Lattice parameter b, density of states near the Fermi level and lattice parameter c of crystals of space group Cmmm

The table lists the lattice parameter b, density of states near the Fermi level and lattice parameter c of 11 crystals of space group Cmmm, calculated with BLYP in VASP.

```
crystal  b (Å)  DOS within 0.2 eV of the Fermi level (states/eV per atom)  c (Å)
ZrHf3C4   9.43                                                      0.139  3.335
HfW2N     8.34                                                      0.719  3.163
HfWO4     7.02                                                      0.829  3.116
HfMo2N    8.41                                                      0.838  3.186
Zr3VC4    9.25                                                      0.393  3.289
HfTi2N    8.56                                                      0.465  3.100
ZrTi3C4   8.97                                                      0.154  3.180
ZrTa3C4   9.17                                                      0.320  3.239
Zr3NbC4   9.40                                                      0.253  3.325
ZrNb3C4   9.18                                                      0.383  3.244
Zr3TaC4   9.39                                                      0.227  3.321
```

With 3.335 Å, ZrHf3C4 has the largest lattice parameter c of all entries, whereas the lattice parameter c of HfTi2N, 3.100 Å, is the smallest. A larger lattice parameter c is, for most entries, accompanied by a larger lattice parameter b. This does not apply to every pair. HfW2N has a larger lattice parameter c than HfTi2N (3.163 Å and 3.100 Å) and nevertheless a smaller lattice parameter b (8.34 Å and 8.56 Å). Replacing one element successively by those below it in its group does not shift the lattice parameter c consistently in one direction (Zr3VC4 3.289 Å, Zr3NbC4 3.325 Å, Zr3TaC4 3.321 Å). Averaged over the 7 crystals that contain zirconium, the lattice parameter c is 3.276 Å. For the remaining crystals the mean is 3.141 Å.